For 16 crystals that contain phosphorus we list here the Debye temperature and Young's modulus, which were obtained from calculations with MACE-MPA-0, carried out in MACE.

| crystal | structure | elastic Debye temperature (K) | Young's modulus (GPa) |
|---|---|---|---|
| LaB5P | P4mm | 571.8 | 181 |
| AlGa3SbP3 | P3m1 | 339.3 | 88 |
| Al3GaInAs2P3 | Pm | 372.5 | 97 |
| Al4SbP3 | Amm2 | 420.9 | 99 |
| Na4Mg4Sb3P | Cm | 224.5 | 31 |
| Al4Sb3As3P4 | R3m | 235.9 | 44 |
| Pt3P2Se2 | I2_13 | 174.4 | 50 |
| Al3AsPN | P3m1 | 420.3 | 90 |
| Li16Ta2P8O | R-3 | 429.7 | 76 |
| CsP2 | cubic Laves | 270.1 | 64 |
| NbNi4P2 | P4_2/mnm | 461.1 | 205 |
| Ta5NbAs2P4 | Cm | 442.1 | 311 |
| Al3SbAsP | Imm2 | 354.4 | 87 |
| PtP2 | C2/c | 408.8 | 215 |
| CoMoP2 | P-3m1 | 540.6 | 265 |
| Al3Ga2AsP4 | Imm2 | 431.5 | 110 |

- The Debye temperature and the Young's modulus tend to go together: where the Debye temperature is higher, the Young's modulus is mostly higher as well.
- The tendency does not hold everywhere. Compared with Al3GaInAs2P3, Li16Ta2P8O has the higher Debye temperature (429.7 K against 372.5 K) but a Young's modulus that is lower, 76 GPa against 97 GPa.
- The comparison of LaB5P with Ta5NbAs2P4 also runs against the trend. With a Debye temperature of 571.8 K, LaB5P exceeds the 442.1 K of Ta5NbAs2P4 and thus has the higher Debye temperature, but its Young's modulus (181 GPa) is lower than the value of 311 GPa obtained for Ta5NbAs2P4.
- The 5 crystals that contain antimony have a mean Young's modulus of 70 GPa, whereas the others average 151 GPa.
- Among these crystals the Young's modulus is highest for Ta5NbAs2P4, at 311 GPa, and lowest for Na4Mg4Sb3P, at 31 GPa.